Log entry, crystals that contain titanium: density and bulk modulus

This table holds the density and bulk modulus for 12 crystals that contain titanium. None of it is measured: the numbers were computed with PET-OMat-S, using UPET 0.3.1.

```
crystal      structure  density (g/cm³)  bulk modulus (GPa)
Y3TiCd5Si6        P31m            5.180               68.87
Zr2TiPdSi4          Pm            5.708              136.14
TiIrGe2         Pmn2_1            9.729              140.19
TiNbVSi6            P2            4.766              160.16
TiTaNbSi6           P2            6.210              164.34
TiNbW2Si4         Pmm2            8.415              167.60
TiW2            I4/mmm           14.239              205.60
TiVMnRu           P4mm            7.965              209.86
TiTaNb2O8         Pmmm            6.290              210.32
Ti3Ta3Si2C4       P3m1            8.709              210.47
TiTa3Nb2C3          Cm           10.764              212.43
TiW5N6           P-31m           14.384              355.89
```

Crystals with a higher density tend to have a higher bulk modulus as well, though this is a tendency and not a strict rule. For TiIrGe2 and TiTaNb2O8 the rule breaks down. The density is 9.729 g/cm³ for TiIrGe2 and 6.290 g/cm³ for TiTaNb2O8, while the bulk modulus is 140.19 GPa for TiIrGe2 and 210.32 GPa for TiTaNb2O8, so the bulk modulus of TiIrGe2 is lower. TiW2 and TiW5N6 have nearly the same density, 14.239 g/cm³ and 14.384 g/cm³, but clearly different values of the bulk modulus, 205.60 GPa and 355.89 GPa.